Table: change in volume per atom and distance to the site's neighbours of point defects in crystals that contain oxygen

Calculations with PBE+D3(BJ) in Quantum ESPRESSO gave the change in volume per atom and distance to the site's neighbours listed here. The table holds 15 point defects in crystals that contain oxygen.

```
crystal     crystal structure                      defect  change in volume (%)  mean distance to neighbours (Å)
SnO                    Pmn2_1                      25% Bi                −4.976                             2.28
Sn3PbO4                  P4mm                    8.33% Ga                −2.673                             2.19
ZnSn7O8                  Pmm2                     12.5% N                −2.452                             2.21
Sr4Sb2O                I4/mmm                      25% Bi                −0.005                             2.61
Mg3Zn2CdO6               P3m1                     16.7% N                 0.206                             2.14
CdSn5O6                  Pmm2                     8.33% N                 0.890                             2.19
GaAgSO                   Pmm2                      25% Cl                 1.400                             2.58
PbGeO3       cubic perovskite                      25% Ga                 1.483                             2.67
LiO8                     C2/m   N-doped, cell of 36 atoms                 1.490                             1.14
Sb2O5                    Cmcm   F-doped, cell of 42 atoms                 2.244                             2.32
CuSnO2                   P4mm  Au-doped, cell of 32 atoms                 2.459                             2.07
HgO                      Pnma  Cl-doped, cell of 32 atoms                 3.223                             2.46
CdH2O2                  P-3m1  Bi-doped, cell of 45 atoms                 3.449                             2.39
SeO2                   Pmc2_1   P-doped, cell of 24 atoms                 5.567                             2.29
GaInCu2O4               P-3m1                      25% Cl                14.263                             2.11
```

The change in volume per atom ranges from −4.976 % for SnO with 25% Bi to 14.263 % for GaInCu2O4 with 25% Cl. Knowing the change in volume per atom of a crystal here does not help to guess its distance to the site's neighbours. 5 crystals here contain tin. Their mean change in volume per atom is −1.350 %. For the others, it is 3.332 %.